## Table of density and bulk modulus for crystals that contain nitrogen

For each of 14 crystals that contain nitrogen, the table gives the density and bulk modulus as calculated with PET-OMat-S in UPET.

| crystal | structure | density (g/cm³) | bulk modulus (GPa) |
|---|---|---|---|
| Al6As4PN | Pmm2 | 3.438 | 77 |
| AlIn5N6 | P31m | 6.310 | 131 |
| Ga2InN3 | I-4m2 | 6.258 | 147 |
| Al4Ga4AsN7 | Cm | 4.689 | 148 |
| ScAl3In2N6 | Cm | 4.695 | 153 |
| Al2GaIn3N6 | C2/m | 6.981 | 189 |
| Sc6AlInN8 | P2/m | 4.788 | 193 |
| Hf3Ti3N4 | R32 | 9.642 | 209 |
| TiSi4GeN8 | I-4 | 3.868 | 219 |
| Zr3HfC2N2 | Pmm2 | 8.374 | 231 |
| HfTiN2 | P-3m1 | 9.470 | 232 |
| Hf3MoN4 | Pmn2_1 | 12.515 | 268 |
| Ti2MoN3 | Immm | 6.626 | 278 |
| TiW3CN3 | P3m1 | 13.156 | 327 |

At the top of the density range is TiW3CN3 with 13.156 g/cm³, and at the bottom is Al6As4PN with 3.438 g/cm³. The bulk modulus and the density tend to move together in this set: crystals with a higher bulk modulus usually have a higher density. Against this trend, TiSi4GeN8 has a density of 3.868 g/cm³, which is lower than the 6.310 g/cm³ of AlIn5N6, although its bulk modulus of 219 GPa is higher than the 131 GPa of AlIn5N6. Comparing Ti2MoN3 with Hf3Ti3N4 gives another exception, since for Ti2MoN3 a higher bulk modulus (278 GPa against 209 GPa) comes together with a density that is lower (6.626 g/cm³ against 9.642 g/cm³).